### Computed change in volume per atom and distance to the site's neighbours: gallium-doped crystals

For 13 gallium-doped crystals, change in volume per atom and distance to the site's neighbours were calculated with PET-OMat-S in UPET and are tabulated below.

| crystal | crystal structure | defect | change in volume (%) | mean distance to neighbours (Å) |
|---|---|---|---|---|
| AlPO4 | I-4 | Ga-doped, −1% biaxial strain in the (001) plane, cell of 48 atoms | 0.085 | 1.84 |
| ZnAl4CdO8 | F-43m | Ga-doped, cell of 56 atoms | -1.820 | 1.87 |
| MgZnO2 | P3m1 | Ga-doped, cell of 32 atoms | 0.786 | 1.92 |
| Ti5SiN8 | I-4 | Ga-doped, cell of 28 atoms | -0.148 | 1.93 |
| NiCuO4 | Imma | Ga-doped, cell of 24 atoms | 1.686 | 2.00 |
| BeF2 | P6_222 | Ga-doped, cell of 27 atoms | 4.127 | 2.01 |
| ScB2 | P6/mmm | Ga-doped, cell of 24 atoms | 5.211 | 2.02 |
| SiC | C2/m | Ga-doped, cell of 72 atoms | 0.350 | 2.03 |
| SiGe | P3m1 | Ga-doped, cell of 36 atoms | 0.582 | 2.44 |
| CrCuSnS4 | Imma | Ga-doped, cell of 28 atoms | -1.946 | 2.48 |
| NaBeSb | P6_3/mmc | Ga-doped, −1.6% biaxial strain in the (0001) plane, cell of 24 atoms | 1.272 | 2.51 |
| Pb3TeSeS | P3m1 | Ga-doped, cell of 24 atoms | -1.199 | 2.91 |
| Ti2AlN | P6_3/mmc | Ga-doped, cell of 32 atoms | -0.083 | 2.91 |

Across these crystals, the change in volume per atom says little about the distance to the site's neighbours. Values of change in volume per atom run from -1.946 % (Ga-doped CrCuSnS4) up to 5.211 % (Ga-doped ScB2).